Calculated values of density of states near the Fermi level, density, net spin moment per atom and volume per atom are given for 10 crystals of space group Pmm2. The calculations used PBEsol in GPAW 26.7.0.

```
crystal     DOS within 0.2 eV of the Fermi level (states/eV per atom)  density (g/cm³)  net moment per atom (μB)  volume per atom (Å³)
Co2AgSn                                                          1.32            10.02                       0.6                  14.3
FeCoNi2                                                          0.73             9.04                       1.4                  10.7
FeCo3                                                            1.15             9.06                       1.8                  10.7
MnAg3                                                            0.49             9.73                       1.0                  16.2
MnFeCo2Ni4                                                       1.03             8.96                       1.4                  10.7
VCuSeS                                                           0.41             4.79                       0.5                  19.5
FeCo2Pt                                                          0.90            12.72                       1.6                  12.0
CsTiSeO                                                          0.50             4.38                       0.2                  26.2
Mn2FeCu4Pt                                                       0.60            10.30                       1.3                  12.4
CaMn2CdBi4                                                       0.53             8.96                       0.0                  25.4
```

Where the net spin moment per atom is larger, the volume per atom is mostly smaller. Compare FeCo2Pt with FeCoNi2: the net spin moment per atom is 1.6 μB against 1.4 μB, so larger for FeCo2Pt, while the volume per atom of FeCo2Pt is larger, 12.0 Å³ against 10.7 Å³. The largest net spin moment per atom belongs to FeCo3 and the smallest net spin moment per atom to CaMn2CdBi4. Crystals that contain iron (5 in the table) average 1.5 μB in net spin moment per atom, and the rest 0.5 μB.